We calculated the density and mean nearest-neighbour distance of 10 crystals that contain tungsten. The method was HSE06+D3, and the program was VASP. The results are in the table. No calculation was needed for the mean atomic mass. The formula fixed it.

```
crystal   structure  mean atomic mass (u)  density (g/cm³)  mean nearest-neighbour distance (Å)
HfW2O8        P-3m1                    61              6.1                               1.7901
WMoS4            Cm                    68              6.3                               2.3843
WS2        P6_3/mmc                    83              7.6                               2.3909
WSeS           Imm2                    98              8.5                               2.4286
WSeS           C2/m                    98              8.5                               2.4287
WSeS          P-3m1                    98              8.6                               2.4343
WMoSe4           Pm                    99              8.1                               2.5092
WMoSe4         Amm2                    99              8.1                               2.5096
W2TeSe2S       P3m1                   114              9.2                               2.5104
WSe2       P6_3/mmc                   114              9.4                               2.5141
```

The mean nearest-neighbour distance ranged from 1.7901 Å for HfW2O8 to 2.5141 Å for WSe2. A larger mean nearest-neighbour distance generally went with a higher mean atomic mass. This was a tendency, not a strict rule.